The table lists surface energy and density of states near the Fermi level for 12 films that contain gold, calculated with PBE in VASP.

| crystal | crystal structure | film | surface energy (J/m²) | DOS within 0.2 eV of the Fermi level (states/eV per atom) |
|---|---|---|---|---|
| KNaAu2(110) | P4/mmm | 5.3 Å | 0.22 | 0.176 |
| In4Au(110) | Ccce | 5.7 Å | 0.40 | 0.574 |
| CoAuAs2(10-10) | P-3m1 | 13.3 Å | 0.51 | 0.597 |
| LiAuSn(11-20) | P6_3/mmc | 4.7 Å | 0.59 | 0.609 |
| AgAu(101) | P4/mmm | 14.4 Å | 0.72 | 0.300 |
| NiAuSn2(10-10) | P-3m1 | 10.9 Å | 0.76 | 0.610 |
| Au5Pt(100) | C2/m | 14.2 Å | 0.79 | 0.401 |
| AlGaAu(110) | half-Heusler | 8.6 Å | 0.88 | 0.428 |
| AgAu2Pd(11-20) | P-6m2 | 8.7 Å | 1.03 | 0.527 |
| YAuSn(10-10) | P6_3mc | 8.2 Å | 1.20 | 0.521 |
| AuPd(100) | P4/nmm | 7.2 Å | 1.25 | 0.972 |
| Cu5Au(001) | P2/m | 6.4 Å | 1.39 | 0.387 |

The highest surface energy belongs to Cu5Au(001) (1.39 J/m²), the lowest to KNaAu2(110) (0.22 J/m²). Here the density of states near the Fermi level says little about the surface energy.